Here we have 18 point defects in crystals that contain silicon. Their outward shift of the neighbours and maximum shift of a host atom were computed with Tersoff, using LAMMPS.

```
crystal	crystal structure	defect	mean outward shift of neighbours (Å)	max. shift of a host atom (Å)
Si7Ge	R3m	Ge vacancy, cell of 31 atoms	0.137	0.223
Si2Ge	P3m1	Si vacancy (site 8 of 8), cell of 47 atoms	0.110	0.136
SiGe	Cm	Si vacancy (next to 1 Ge and 3 Si), cell of 35 atoms	-0.589	2.441
SiGe2	P3m1	Ge vacancy (site 6 of 8), cell of 35 atoms	0.092	0.110
SiGe3	P3m1	Ge-on-Si antisite (site 2 of 2), cell of 32 atoms	0.030	0.035
SiGe15	Pm	Ge vacancy (site 1 of 15), cell of 31 atoms	0.092	0.123
Si7Ge3	C2	Ge-on-Si antisite (site 3 of 4), cell of 30 atoms	0.034	0.034
Si3Ge	R-3m	Si vacancy (next to 4 Si), cell of 31 atoms	0.193	0.199
Si4Ge3	Cm	Ge-on-Si antisite (site 4 of 8), cell of 28 atoms	0.033	0.035
Si7C	P-4m2	Si-on-C antisite, cell of 32 atoms	0.288	0.289
Si5Ge3	P-43m	Si vacancy (next to 4 Si), cell of 31 atoms	0.209	0.209
Si5Ge7	P3m1	Ge vacancy (site 2 of 7), cell of 47 atoms	0.140	0.150
SiC	R3m	Si vacancy (site 1 of 5), cell of 39 atoms	0.330	0.382
Si5Ge	I-4m2	Si-on-Ge antisite, cell of 30 atoms	-0.034	0.034
Si3Ge7	R3m	Ge vacancy (site 2 of 7), cell of 29 atoms	0.101	0.111
SiGe5	Imm2	Ge vacancy (next to 4 Ge), +1% biaxial strain in the (001) plane, cell of 29 atoms	0.152	0.164
Si3C	P3m1	C vacancy (site 2 of 2), cell of 31 atoms	-0.200	1.141
SiO2	I-4	O vacancy (site 1 of 2), cell of 35 atoms	-0.299	0.520
```

Sorting the table by outward shift of the neighbours does not bring the maximum shift of a host atom into any clear order.